### Properties of films that contain carbon: surface energy and mean nearest-neighbour distance

Calculations with MACE-MPA-0 in MACE supplied the surface energy and mean nearest-neighbour distance shown below for 12 films that contain carbon.

| crystal | crystal structure | film | surface energy (J/m²) | mean nearest-neighbour distance (Å) |
|---|---|---|---|---|
| LiBC(11-20) | P6_3/mmc | 5.5 Å | 2.690 | 1.719 |
| SiC(100) | Pmma | 6.0 Å | 1.576 | 1.750 |
| Si2GeC(11-20) | R3m | 3.4 Å | 0.673 | 1.944 |
| TiVC2(11-20) | R-3m | 6.0 Å | 2.934 | 2.004 |
| K2PtC2(11-20) | P-3m1 | 12.7 Å | 0.336 | 2.078 |
| Ge3C(11-20) | P-6m2 | 5.4 Å | 0.373 | 2.099 |
| HfTaNbC3(11-20) | P3m1 | 6.4 Å | 2.850 | 2.125 |
| TaNbC(11-20) | P3m1 | 7.8 Å | 2.927 | 2.130 |
| In2CO(11-20) | P3m1 | 7.4 Å | 0.893 | 2.139 |
| Ta2C(001) | Fd-3m | 8.8 Å | 2.604 | 2.145 |
| NbC(001) | rock salt | 11.2 Å | 1.560 | 2.181 |
| ZrHfCN(11-20) | R3m | 8.2 Å | 2.873 | 2.195 |

The values give no sign of a systematic link between the surface energy and the mean nearest-neighbour distance.